10 crystals of space group P4/mmm that contain palladium. Columns: shear modulus, density of states near the Fermi level and elastic constant C13. Values calculated with PBEsol, run in GPAW 26.7.0.

| crystal | shear modulus (GPa) | DOS within 0.2 eV of the Fermi level (states/eV per atom) | C13 (GPa) |
|---|---|---|---|
| FePd | 90.0 | 0.63 | 149.6 |
| TaPd | 87.1 | 0.75 | 163.7 |
| Hf3Pd5 | 58.5 | 0.49 | 131.7 |
| ZnPd | 58.0 | 0.21 | 153.0 |
| Ti3Pd5 | 44.8 | 0.67 | 138.4 |
| CdPd | 44.5 | 0.25 | 124.7 |
| MgPd | 37.7 | 0.28 | 100.5 |
| Mg2ZnPd | 35.2 | 0.30 | 67.0 |
| CdPdO2 | 29.2 | 0.45 | 79.9 |
| Pd2SiGe | 15.7 | 0.46 | 118.9 |

Crystals with a higher shear modulus mostly have a higher elastic constant C13 as well. Mg2ZnPd and Pd2SiGe go against the trend. Shear modulus: 35.2 GPa and 15.7 GPa. Elastic constant C13: 67.0 GPa and 118.9 GPa, so the elastic constant C13 of Mg2ZnPd is lower. Range of shear modulus: from 15.7 GPa for Pd2SiGe to 90.0 GPa for FePd.